# Computed mean nearest-neighbour distance, band gap and lattice parameter c of crystals of space group I-42m that contain arsenic

For 7 crystals of space group I-42m that contain arsenic I computed mean nearest-neighbour distance, band gap and lattice parameter c at the r2SCAN level in GPAW. The table gives the values.

| crystal | mean nearest-neighbour distance (Å) | band gap (eV) | c (Å) |
|---|---|---|---|
| Al4Sb3As | 2.56 | 1.4 | 12.082 |
| Ga3AlAs4 | 2.46 | 1.3 | 11.361 |
| B4Sb3As | 2.16 | 1.0 | 10.236 |
| Ga2CdGeAs4 | 2.47 | 0.4 | 11.371 |
| Cu3AsSe4 | 2.40 | 0.0 | 11.076 |
| In2CdSnAs4 | 2.63 | 0.0 | 12.103 |
| BeCdPb2As4 | 2.43 | 0.0 | 11.588 |

On the whole, a larger mean nearest-neighbour distance goes with a larger lattice parameter c in this table. Ga3AlAs4 and BeCdPb2As4 are an exception. Ga3AlAs4 has the larger mean nearest-neighbour distance (2.46 Å against 2.43 Å). Yet its lattice parameter c is smaller, at 11.361 Å against 11.588 Å. The largest value of lattice parameter c in this set, 12.103 Å, is that of In2CdSnAs4. The smallest, 10.236 Å, is that of B4Sb3As.